### Calculated mean nearest-neighbour distance, work function and band gap for films that contain magnesium

Here we give calculated mean nearest-neighbour distance, work function and band gap for 13 films that contain magnesium. All values come from PBE runs in VASP 6.6.1.

| crystal | crystal structure | film | mean nearest-neighbour distance (Å) | work function (eV) | band gap (eV) |
|---|---|---|---|---|---|
| Mg3Ni2O5(0001) | – | 11 Å, Ni at the surface | 2.034 | 4.8 | 0.0 |
| Mg2ZnCuO4(001) | – | 9 Å, Cu at the surface | 2.117 | 4.8 | 0.0 |
| MgSiP2(10-10) | R-3m | 5.1 Å | 2.400 | 4.7 | 0.0 |
| MgInPd2(110) | – | 9 Å, In at the surface | 2.731 | 4.5 | 0.0 |
| MgZn(100) | Pmmn | 4.7 Å | 2.756 | 3.7 | 0.0 |
| Li2MgCd(110) | Heusler | 11.8 Å | 2.862 | 3.7 | 0.0 |
| Li3Mg2(110) | – | 9 Å, Li at the surface | 2.917 | 3.2 | 0.0 |
| Mg6CdPd(0001) | – | 10 Å, Pd at the surface | 2.919 | 3.9 | 0.0 |
| Mg4CdPb(110) | – | 10 Å, Cd at the surface | 2.940 | 3.8 | 0.0 |
| MgPb(11-20) | R-3m | 7.1 Å | 3.018 | 3.5 | 0.0 |
| MgCd3(0001) | P6_3/mmc | 12.6 Å | 3.149 | 4.0 | 0.0 |
| Ca2LiMg(110) | Heusler | 5.6 Å | 3.263 | 2.8 | 0.0 |
| CaMg(11-20) | R-3m | 3.7 Å | 3.369 | 2.9 | 0.0 |

In this set, the mean nearest-neighbour distance is largest for CaMg(11-20) (3.369 Å) and smallest for Mg3Ni2O5(0001) (2.034 Å). Crystals with a larger mean nearest-neighbour distance tend to have a smaller work function. MgCd3(0001) runs against this trend: its mean nearest-neighbour distance is larger than that of Li3Mg2(110) (3.149 Å against 2.917 Å), yet its work function, at 4.0 eV, is larger than the 3.2 eV of Li3Mg2(110).